### Surface energy, work function and density of states near the Fermi level of films with (100) faces: calculated values

For 9 films with (100) faces, the surface energy, work function and density of states near the Fermi level given here were obtained from calculations with WC, performed in SIESTA.

```
crystal        crystal structure    film  surface energy (J/m²)  work function (eV)  DOS within 0.2 eV of the Fermi level (states/eV per atom)
PdPtSiGe(100)             Pmn2_1   7.2 Å                  1.595                 4.7                                                        0.4
LaRhGe3(100)                I4mm   4.4 Å                  1.169                 4.1                                                        0.7
La2Sb(100)                I4/mmm   9.1 Å                  1.006                 2.2                                                        1.3
NbW(100)                    Cmmm  11.2 Å                  3.777                 3.3                                                        1.2
Al2CoNi(100)                P2_1  13.7 Å                  2.150                 4.4                                                        0.7
ZrCuSiP(100)              P4/nmm   3.6 Å                  1.917                 4.5                                                        0.4
NiGe(100)                   Pnma   7.9 Å                  2.088                 4.6                                                        0.5
KNi2Se2(100)              I4/mmm   5.8 Å                  0.583                 3.6                                                        1.3
NiPtSi2(100)              Pmn2_1   8.8 Å                  1.979                 4.9                                                        0.4
```

The values of the work function span the interval between 2.2 eV, found for La2Sb(100), and 4.9 eV, found for NiPtSi2(100). In general, the work function tends to be smaller where the density of states near the Fermi level is higher. NiGe(100) and ZrCuSiP(100) do not follow the tendency. The density of states near the Fermi level is 0.5 states/eV per atom for NiGe(100) and 0.4 states/eV per atom for ZrCuSiP(100), so higher for NiGe(100), while the work function of NiGe(100) (4.6 eV) is larger than that of ZrCuSiP(100) (4.5 eV). A comparison of averages gives a mean work function of 4.7 eV for the 3 crystals that contain silicon, against 3.7 eV for all other entries.